**Band gap and formation energy of crystals of space group Cm**

The table below lists the band gap and formation energy of 17 crystals of space group Cm, which I calculated with PBEsol in Quantum ESPRESSO 7.5. The mean atomic mass in the table is not a calculated result. It follows directly from the chemical formula.

| crystal | mean atomic mass (u) | band gap (eV) | formation energy (eV/atom) |
|---|---|---|---|
| Ni2PdPt2 | 122.8 | 0.0 | -0.027 |
| Cd2TeSe | 107.8 | 0.4 | -0.446 |
| Ge3Sn | 84.1 | 0.0 | 0.047 |
| ScGa2In3As6 | 81.5 | 0.2 | -0.300 |
| Al5In3Sb4As2P2 | 73.6 | 0.4 | -0.194 |
| AlIn4AsP4 | 68.5 | 0.7 | -0.260 |
| Ga3In3As2N4 | 63.3 | 0.0 | -0.034 |
| Rb3KTa4O12 | 60.6 | 3.6 | -2.690 |
| ScGa2In3N6 | 51.1 | 0.8 | -0.470 |
| Si4GeSn | 50.6 | 0.2 | 0.061 |
| Si3Ge2SnC2 | 46.5 | 0.0 | 0.280 |
| CdCu3O4 | 45.9 | 0.0 | -0.536 |
| Sc4GaInN6 | 37.4 | 0.9 | -1.362 |
| YSc4AlInN7 | 36.3 | 0.6 | -1.554 |
| ScGa2BN4 | 31.4 | 2.1 | -0.731 |
| AlB5As3N3 | 29.0 | 0.0 | -0.168 |
| AlBP2 | 24.9 | 0.0 | -0.070 |

Band gap and formation energy broadly move in opposite directions. Most crystals with a larger band gap have a lower formation energy. One exception is Al5In3Sb4As2P2: its band gap is larger than that of CdCu3O4 (0.4 eV against 0.0 eV), yet its formation energy is higher (-0.194 eV/atom against -0.536 eV/atom). The formation energy ranges from -2.690 eV/atom for Rb3KTa4O12 to 0.280 eV/atom for Si3Ge2SnC2. Averaged over the 3 crystals that contain germanium, the formation energy is 0.129 eV/atom, against -0.632 eV/atom for the rest.

Band gaps calculated with PBEsol are usually smaller than measured ones.